### Calculated lattice parameter a and band gap for crystals of space group P-3 that contain nitrogen

Each row of the table is one of 7 crystals of space group P-3 that contain nitrogen, and the columns give the lattice parameter a and band gap. These numbers were not measured but calculated, with PBEsol in VASP 6.6.1.

```json
[
  {"crystal": "BaSr2Si6N2O12", "a (Å)": 7.455, "band gap (eV)": 4.65},
  {"crystal": "Ba3Si6N2O12", "a (Å)": 7.508, "band gap (eV)": 4.65},
  {"crystal": "Ba3P6N8O6", "a (Å)": 7.409, "band gap (eV)": 4.49},
  {"crystal": "Sr3Si6N2O12", "a (Å)": 7.389, "band gap (eV)": 4.49},
  {"crystal": "Li14P2N6O3", "a (Å)": 5.641, "band gap (eV)": 3.77},
  {"crystal": "ThLi2N2", "a (Å)": 6.370, "band gap (eV)": 2.11},
  {"crystal": "Ta4CN", "a (Å)": 5.316, "band gap (eV)": 0.00}
]
```

As a rule, crystals with a larger lattice parameter a also have a larger band gap, though the rule does not hold in every case. We can see an exception when we compare ThLi2N2 with Li14P2N6O3. ThLi2N2 has the larger lattice parameter a (6.370 Å against 5.641 Å), and yet its band gap of 2.11 eV is smaller than the 3.77 eV of Li14P2N6O3. We can split the table into two groups. The 3 crystals that contain barium have an average lattice parameter a of 7.457 Å, and the other crystals average 6.179 Å. The lattice parameter a spans a range from 5.316 Å for Ta4CN up to 7.508 Å for Ba3Si6N2O12. These are the smallest and largest values in the table. Band gaps calculated with PBEsol are usually smaller than measured ones. These results say nothing about whether each crystal can be made in practice. A few of them exist only on paper.